Calculated values of Drude plasma energy, basal-plane product of resistivity and mean free path and formation energy follow for 10 crystals that contain niobium. Method: PBE. Program: VASP.

| crystal | structure | Drude plasma energy (eV) | basal-plane product of resistivity and mean free path (×10⁻¹⁶ Ω m²) | formation energy (eV/atom) |
|---|---|---|---|---|
| NbRuCN | P3m1 | 4.24 | 7.3 | -0.1224 |
| NbRh | P4/mmm | 7.47 | 5.9 | -0.4280 |
| NbPd3 | I4/mmm | 4.38 | 11.5 | -0.4335 |
| HfNbWC3 | P3m1 | 4.63 | 13.3 | -0.5144 |
| NbMo2CN2 | P3m1 | 3.88 | 12.3 | -0.5168 |
| TaNbMoP3 | R3 | 3.74 | 16.8 | -0.8732 |
| TiNbCr2N2 | P4mm | 5.19 | 8.0 | -0.9549 |
| HfNbCrN3 | I4mm | 6.16 | 6.6 | -1.0765 |
| TiNb2CN2 | I4mm | 7.03 | 5.5 | -1.1064 |
| Ta2NbN3 | P-6 | 3.18 | 32.4 | -1.1818 |

Of the crystals listed, Ta2NbN3 has the largest basal-plane product of resistivity and mean free path (32.4 ×10⁻¹⁶ Ω m²). The smallest belongs to TiNb2CN2 (5.5 ×10⁻¹⁶ Ω m²). As a rule, though with exceptions, a crystal with a larger basal-plane product of resistivity and mean free path here has a lower Drude plasma energy. Not every pair follows the tendency. HfNbWC3 has a larger basal-plane product of resistivity and mean free path than NbRuCN (13.3 ×10⁻¹⁶ Ω m² and 7.3 ×10⁻¹⁶ Ω m²), but its Drude plasma energy is higher (4.63 eV and 4.24 eV).